Density, elastic constant C44 and Young's modulus of crystals that contain caesium

The following table gathers the density, elastic constant C44 and Young's modulus of 11 crystals that contain caesium. All values come from calculations with PET-OMat-S+D3(BJ), carried out in UPET 0.3.1.

| crystal | structure | density (g/cm³) | C44 (GPa) | Young's modulus (GPa) |
|---|---|---|---|---|
| Cs2SnBr6 | Fm-3m | 4.405 | 7.44 | 14.4 |
| CsKMnH6 | F-43m | 2.462 | 4.57 | 13.6 |
| CsTlICl | P4mm | 4.573 | 0.37 | 9.4 |
| Cs2NaYCl6 | Fm-3m | 3.180 | 8.63 | 27.7 |
| Cs5Sr2Sb3 | I4/mmm | 4.189 | 7.91 | 21.7 |
| Cs2BrCl | R-3m | 3.502 | 9.86 | 14.7 |
| Cs2SnPbBr6 | P4/m | 4.505 | 5.26 | 20.6 |
| Cs2NaScCl6 | Fm-3m | 3.147 | 12.34 | 34.3 |
| CsPt2Te3 | R-3m | 7.819 | 8.92 | 33.4 |
| Cs4MnAs2Cl12 | R-3m | 3.458 | 9.23 | 25.3 |
| Cs2SnPbCl6 | P4/m | 3.857 | 6.30 | 23.2 |

The elastic constant C44 ranges from 0.37 GPa for CsTlICl up to 12.34 GPa for Cs2NaScCl6. On the whole, crystals with a higher Young's modulus also tend to have a higher elastic constant C44, although the trend is not without exceptions. Cs2NaYCl6 is one case that doesn't fit. Its Young's modulus of 27.7 GPa is higher than the 14.7 GPa of Cs2BrCl. Its elastic constant C44 of 8.63 GPa is lower than the 9.86 GPa of Cs2BrCl. Another case of this kind is Cs2SnPbBr6 set beside Cs2SnBr6: the Young's modulus of Cs2SnPbBr6 is higher (20.6 GPa versus 14.4 GPa), whereas its elastic constant C44 is lower, 5.26 GPa against 7.44 GPa for Cs2SnBr6.